Zirconium-doped crystals: calculated substitution energy and density of states near the Fermi level

The following table reports the substitution energy and density of states near the Fermi level of 9 zirconium-doped crystals. All values were computed at the r2SCAN level with VASP.

\begin{tabular}{lrrrr}
\hline
crystal & crystal structure & defect & substitution energy (eV) & DOS within 0.4 eV of the Fermi level (states/eV per atom) \\
\hline
Ta2GaC & P6\_3/mmc & Zr-doped, cell of 32 atoms & -0.7 & 0.3 \\
NbIr & P4/mmm & Zr-doped, cell of 32 atoms & -0.4 & 0.8 \\
NbN & WC type & Zr-doped, cell of 36 atoms & -0.2 & 0.2 \\
WMoSi2Ge2 & Amm2 & Zr-doped, cell of 36 atoms & -0.2 & 0.2 \\
HfMoCN & P3m1 & Zr-doped, cell of 36 atoms & 0.1 & 0.4 \\
TiTaSi4 & F222 & Zr-doped, cell of 36 atoms & 0.2 & 0.3 \\
Ti5Nb & P6/mmm & Zr-doped, cell of 36 atoms & 0.3 & 1.1 \\
TiSi2 & P6\_222 & Zr-doped, cell of 27 atoms & 0.3 & 0.4 \\
Ti3WC4 & R-3m & Zr-doped, cell of 32 atoms & 0.5 & 0.3 \\
\hline
\end{tabular}

Within this set, the density of states near the Fermi level does not vary in any consistent way with the substitution energy. Separating the 4 crystals that contain titanium from the others gives mean values of the substitution energy of 0.3 eV and -0.3 eV, respectively. Among the crystals considered, Zr-doped Ti3WC4 has the highest substitution energy (0.5 eV) and Zr-doped Ta2GaC the lowest (-0.7 eV). Each defect is taken to be neutral, and the energies refer to atoms added or removed by exchange with the pure elements.